Titanium vacancies: calculated defect formation energy, outward shift of the neighbours and maximum shift of a host atom

The table below lists the defect formation energy, outward shift of the neighbours and maximum shift of a host atom of 12 titanium vacancies, all calculated with MACE-MPA-0 in MACE.

```
crystal     crystal structure                                                 defect  defect formation energy (eV)  mean outward shift of neighbours (Å)  max. shift of a host atom (Å)
HfTiO4                 Pmn2_1                           Ti vacancy, cell of 23 atoms                          14.9                                 0.426                           1.25
TiOsP                   P-62m                           Ti vacancy, cell of 26 atoms                           2.8                                −0.007                           0.33
Ti2Ga                P6_3/mmc            Ti vacancy (14-fold site), cell of 35 atoms                           1.8                                −0.025                           0.30
TiNbCo4                 F-43m                           Ti vacancy, cell of 23 atoms                           2.8                                −0.034                           0.26
TiSi2                    Cmcm                           Ti vacancy, cell of 29 atoms                           3.2                                −0.106                           0.22
TiAl2                    Pmmn                           Ti vacancy, cell of 23 atoms                           1.5                                −0.040                           0.17
Ti4H5                   P-42m                           Ti vacancy, cell of 35 atoms                           1.6                                −0.073                           0.15
Ti3Al5                   Pmmm  Ti vacancy (next to 10 Al and 2 Ti), cell of 31 atoms                           0.9                                −0.037                           0.13
TiCrC2                   R-3m                           Ti vacancy, cell of 27 atoms                           5.4                                 0.004                           0.11
ZrTiN2                   R-3m                           Ti vacancy, cell of 31 atoms                           3.5                                 0.089                           0.10
ZrTiAl2Sb2               F222                           Ti vacancy, cell of 35 atoms                           1.7                                 0.006                           0.10
Ti4CN3                  Pm-3m     Ti vacancy (next to 2 C and 4 N), cell of 31 atoms                           5.0                                 0.045                           0.05
```

No clear connection between the outward shift of the neighbours and the maximum shift of a host atom was found in this set. In this set, the maximum shift of a host atom was largest for the Ti vacancy in HfTiO4, with 1.25 Å, and smallest for the Ti vacancy in Ti4CN3, with 0.05 Å.